This table gives calculated effective hole mass and minimum direct gap for 8 crystals that contain hydrogen. The method is GLLB-SC, and the program is GPAW 26.7.0. The geometries are those obtained by relaxing each crystal with PBEsol.

| crystal | structure | hole mass (mₑ) | minimum direct gap (eV) |
|---|---|---|---|
| Ca5As3H | P6_3/mcm | 0.3 | 1.5 |
| Mg3SbH3 | Pm-3m | 0.7 | 3.9 |
| CaMg3H8 | Immm | 1.1 | 6.4 |
| Mg3H3N | Pm-3m | 1.3 | 6.7 |
| Cs2LiGaH4F2 | C2/m | 1.4 | 5.3 |
| CaH2 | Pnma | 1.7 | 6.6 |
| SrH2 | Pnma | 2.7 | 6.9 |
| LiH2N | I-4 | 6.3 | 6.5 |

The effective hole mass ranges from 0.3 mₑ for Ca5As3H to 6.3 mₑ for LiH2N. There is a tendency for the effective hole mass to be larger in crystals whose minimum direct gap is larger.

Mg3H3N and LiH2N go against the tendency. With 6.7 eV against 6.5 eV, the minimum direct gap of Mg3H3N is larger, while its effective hole mass, 1.3 mₑ, is smaller than that of LiH2N, 6.3 mₑ. With almost equal minimum direct gaps (6.6 eV and 6.5 eV), CaH2 and LiH2N still differ clearly in effective hole mass, at 1.7 mₑ and 6.3 mₑ.